The values below are band gap and surface energy of 17 films with (001) faces, computed with r2SCAN+rVV10 as implemented in the unnamed code.

```
crystal        crystal structure    film  band gap (eV)  surface energy (J/m²)
BaMoO4(001)               I4_1/a  12.6 Å            4.4                    0.6
TiO2(001)               I4_1/amd  12.0 Å            1.8                    1.5
SbO2(001)                   C2/c   3.9 Å            0.0                    1.2
Hf2Cd(001)                I4/mmm   6.9 Å            0.0                    3.0
MoPbO4(001)               I4_1/a   9.0 Å            2.7                    0.5
ThSb(001)              rock salt   9.4 Å            0.0                    0.8
Ga4Ni3(001)                 C2/m  13.7 Å            0.0                    1.5
Cu(001)                      fcc  19.6 Å            0.0                    2.1
PbS(001)               rock salt  18.1 Å            1.4                    0.3
YP5(001)                  P2_1/m   5.2 Å            0.0                    1.2
NiPdSiGe(001)             P2_1/m  18.0 Å            0.0                    1.6
CdO(001)               rock salt  14.1 Å            0.2                    1.0
SrGeF6(001)                Fm-3m  12.6 Å            6.8                    0.4
ZnMoO4(001)                 P2/c   4.9 Å            3.7                    0.8
ZrRuP(001)                  Pnma   3.6 Å            0.0                    2.4
ZrAg(001)                 P4/nmm  13.1 Å            0.0                    2.7
NaMgF3(001)                 Pnma   8.0 Å            6.7                    0.9
```

Most crystals with a larger band gap show a lower surface energy, although the pattern is not strict. Against this tendency, TiO2(001) combines a larger band gap than ThSb(001) (1.8 eV against 0.0 eV) with a surface energy that is higher (1.5 J/m² against 0.8 J/m²).

The highest surface energy in the table belongs to Hf2Cd(001) (3.0 J/m²), the lowest to PbS(001) (0.3 J/m²). A mean surface energy of 0.6 J/m² holds for the 3 crystals that contain molybdenum, and a mean of 1.5 J/m² for all others.